**Summary of lattice parameter a, minimum direct gap and density for crystals with the wurtzite structure**

The following table summarises lattice parameter a, minimum direct gap and density for 7 crystals with the wurtzite structure. The values were computed in SIESTA 5.4.2 at the PBE level. The column of mean atomic mass is derived from the chemical formula alone.

\begin{tabular}{lrrrr}
\hline
crystal & mean atomic mass (u) & a (Å) & minimum direct gap (eV) & density (g/cm³) \\
\hline
BN & 12 & 2.5600 & 8.30 & 3.43 \\
BeO & 13 & 2.7101 & 7.43 & 2.97 \\
LiF & 13 & 3.1643 & 7.39 & 2.03 \\
BeSe & 44 & 3.6526 & 4.62 & 4.21 \\
BeTe & 68 & 3.9783 & 3.39 & 5.04 \\
BP & 21 & 3.2238 & 2.76 & 2.89 \\
BAs & 43 & 3.4127 & 2.16 & 5.00 \\
\hline
\end{tabular}

A general tendency is seen: as the mean atomic mass becomes higher, the lattice parameter a mostly becomes larger too. With one element moved down its group and the rest kept, the lattice parameter a grows step by step (BN 2.5600 Å, BP 3.2238 Å, BAs 3.4127 Å). For BeTe, a lattice parameter a of 3.9783 Å is obtained, the largest in the table. The smallest, 2.5600 Å, is obtained for BN.